The values below are band gaps of 13 crystals of space group I-42m, computed with HSE06 as implemented in VASP. A prior relaxation with PBEsol provided the crystal structures for these calculations. Unlike the other columns, the mean atomic mass comes directly from the formula, not from the calculations.

\begin{tabular}{lrr}
\hline
crystal & band gap (eV) & mean atomic mass (u) \\
\hline
Tl2HgSiTe4 & 0.69 & 143 \\
GaCd2AgTe4 & 1.40 & 114 \\
In4SbAs3 & 0.34 & 101 \\
MnIn2AgSe4 & 0.00 & 89 \\
Ga4SbAs3 & 1.07 & 78 \\
BaLi2GeSe4 & 2.19 & 67 \\
BaRu2PbO6 & 0.00 & 64 \\
Al4SbAs3 & 1.80 & 57 \\
Mg4TeSe2S & 3.39 & 52 \\
NaLaSn2O6 & 3.63 & 50 \\
NaGdTi2O6 & 3.72 & 37 \\
KLaTi2O6 & 3.40 & 37 \\
Mg2SiSnN4 & 2.67 & 31 \\
\hline
\end{tabular}

As a tendency, band gap and mean atomic mass move in opposite directions across these crystals. GaCd2AgTe4 has a larger band gap than BaRu2PbO6 (1.40 eV against 0.00 eV), yet its mean atomic mass is higher: 114 u against 64 u. Replacing one element by the next in its group lowers the band gap at each step: Al4SbAs3 1.80 eV, Ga4SbAs3 1.07 eV, In4SbAs3 0.34 eV.